Overview of crystals of three elements with calculated maximum zone-centre phonon frequency without LO shift, volume per atom and formation energy

We calculate the maximum zone-centre phonon frequency without LO shift, volume per atom and formation energy of 12 crystals of three elements with SevenNet-0, using SevenNet 0.13.0, and collect the values in the table below. The mean atomic mass column derives from the formula of each crystal, not from the calculations.

| crystal | structure | mean atomic mass (u) | max. phonon at Γ, no LO shift (cm⁻¹) | volume per atom (Å³) | formation energy (eV/atom) |
|---|---|---|---|---|---|
| Ga3SbS4 | I4/mmm | 57.40 | 159.55 | 21.4 | -0.19 |
| Cu5Au3Sn8 | P-3m1 | 116.14 | 200.05 | 20.8 | -0.10 |
| Sr3LaSi8 | R32 | 52.20 | 342.91 | 23.2 | -0.42 |
| YRu2Si2 | I4/mmm | 69.44 | 366.17 | 16.8 | -0.93 |
| Nb2PbS | Imm2 | 106.27 | 395.66 | 19.4 | -0.30 |
| HfCu2Si2 | I4/mmm | 72.35 | 549.92 | 14.2 | -0.43 |
| GaInN2 | P-4m2 | 53.14 | 589.17 | 13.8 | -0.18 |
| Mg5SnO6 | Cm | 28.02 | 611.42 | 13.4 | -2.31 |
| ZrHf3N4 | Imm2 | 85.34 | 632.28 | 11.8 | -1.74 |
| Sc7GaN8 | Pmm2 | 31.03 | 683.35 | 14.3 | -1.51 |
| GaAlN2 | R-3m | 31.18 | 727.71 | 8.9 | -0.69 |
| ZnGe2O5 | P-1 | 36.33 | 794.67 | 11.1 | -1.59 |

Ranking the crystals by maximum zone-centre phonon frequency without LO shift and by volume per atom gives broadly opposite orders, with a higher maximum zone-centre phonon frequency without LO shift usually meaning a smaller volume per atom. The tendency does not hold between Sc7GaN8 and GaInN2: the maximum zone-centre phonon frequency without LO shift is 683.35 cm⁻¹ for Sc7GaN8 and 589.17 cm⁻¹ for GaInN2, but the volume per atom is 14.3 Å³ for Sc7GaN8 and 13.8 Å³ for GaInN2, so Sc7GaN8 has the larger volume per atom. ZnGe2O5 has the highest maximum zone-centre phonon frequency without LO shift in the table, at 794.67 cm⁻¹, and Ga3SbS4 the lowest, at 159.55 cm⁻¹.